Calculated layer spacing, effective electron mass, minimum direct gap and effective hole mass of sheets that contain sulfur

For 6 sheets that contain sulfur, the layer spacing, effective electron mass, minimum direct gap and effective hole mass were calculated with PBE+D3(BJ) using GPAW, and the results are collected in the following table.

| crystal | form | layer spacing (Å) | electron mass (mₑ) | minimum direct gap (eV) | hole mass (mₑ) |
|---|---|---|---|---|---|
| WS2 | 4 layers | 6.0583 | 0.635 | 1.693 | 0.64 |
| HfS3 | 2 layers | 8.8544 | 0.427 | 1.121 | 0.48 |
| PtSnSeS3 | 2 layers | 5.4018 | 0.716 | 1.108 | 0.76 |
| ZrHf3Se3S5 | 2 layers | 5.9294 | 0.353 | 0.663 | 0.20 |
| Sn4TeSe4S3 | 2 layers | 6.0396 | 0.325 | 0.645 | 0.40 |
| Bi2Sb2Te2Se3S | 2 layers | 9.6289 | 0.111 | 0.633 | 0.76 |

A tendency can be seen for the effective electron mass to be larger in crystals whose minimum direct gap is larger. Compared with PtSnSeS3, WS2 has the larger minimum direct gap (1.693 eV against 1.108 eV). Even so, its effective electron mass is smaller: 0.635 mₑ against 0.716 mₑ. HfS3 and PtSnSeS3 have nearly the same minimum direct gap, 1.121 eV and 1.108 eV, but clearly different effective electron mass, 0.427 mₑ and 0.716 mₑ.